# Young's modulus and density for a set of crystals of four elements

The Young's modulus and density of 8 crystals of four elements are collected here. Each value is the result of a calculation with PBEsol in VASP.

| crystal | structure | Young's modulus (GPa) | density (g/cm³) |
|---|---|---|---|
| Al2Ga2InAs5 | R3m | 94.1 | 4.75 |
| AlGa4As2P3 | R3m | 118.9 | 4.31 |
| K2GaAgF6 | Fm-3m | 35.4 | 3.99 |
| SrMg2InSn | I4mm | 68.0 | 4.50 |
| ScZrTaV | Pmm2 | 105.3 | 8.27 |
| Ga4SbAs2P | P-42m | 101.1 | 5.16 |
| Al4CoPtRu2 | P4/mmm | 281.4 | 9.03 |
| CaHf2PbO6 | P4/mmm | 217.3 | 8.53 |

Where the density is higher, the Young's modulus is mostly higher too. Not every crystal fits. Al2Ga2InAs5 has the higher density (4.75 g/cm³, against 4.31 g/cm³ for AlGa4As2P3) but the lower Young's modulus (94.1 GPa, against 118.9 GPa). Taken as a group, the 4 crystals that contain gallium have a mean density of 4.55 g/cm³. The remaining crystals have a mean of 7.58 g/cm³.